Calculated with r2SCAN in VASP, the substitution energy and maximum gap near the Fermi level of 16 point defects in crystals that contain indium are collected in the table below.

| crystal | crystal structure | defect | substitution energy (eV) | max. gap near the Fermi level (eV) |
|---|---|---|---|---|
| In2Si2O7 | C2/m | Zr-doped, cell of 44 atoms | -3.392 | 3.591 |
| AlInO3 | P6_3/mmc | F-doped, cell of 30 atoms | 1.183 | 2.648 |
| ScInSi2O7 | C2 | Sn-doped, cell of 44 atoms | 1.819 | 2.538 |
| InGaZnO4 | R3m | Na-doped, cell of 49 atoms | 4.301 | 1.996 |
| ScIn3S6 | R3 | Se-doped, cell of 30 atoms | 0.292 | 1.794 |
| MgAlInSe4 | I-4 | Ge-doped, cell of 56 atoms | 2.856 | 1.575 |
| Al2Ga3InN6 | Pm | Pb-doped, cell of 24 atoms | 6.241 | 1.036 |
| InP | zinc blende | Se-doped, cell of 32 atoms | 3.764 | 0.817 |
| In2Se3 | – | P-doped, sheet, cell of 30 atoms | 2.203 | 0.751 |
| In5AgSe4S4 | P-42m | Zn-doped, cell of 28 atoms | 0.456 | 0.725 |
| InCuO2 | R-3m | Ga-doped, cell of 28 atoms | -0.448 | 0.696 |
| AlIn3N4 | Pm | Ge-doped, cell of 32 atoms | 3.120 | 0.524 |
| GaInP2 | Cm | Fe-doped, cell of 32 atoms | 1.515 | 0.484 |
| AlGa2InAs4 | Pm | Hg-doped, cell of 32 atoms | 1.702 | 0.479 |
| InN | wurtzite | Ta-doped, cell of 36 atoms | -1.732 | 0.268 |
| In3AsP2 | Pmm2 | Ge-doped, cell of 24 atoms | 1.566 | 0.232 |

No clear relation between maximum gap near the Fermi level and substitution energy shows up in this table. Splitting the table, the 4 crystals that contain gallium average 3.440 eV in substitution energy, while the remaining ones average 0.974 eV.

Defect energies here are for neutral defects, with atoms exchanged with the pure elements.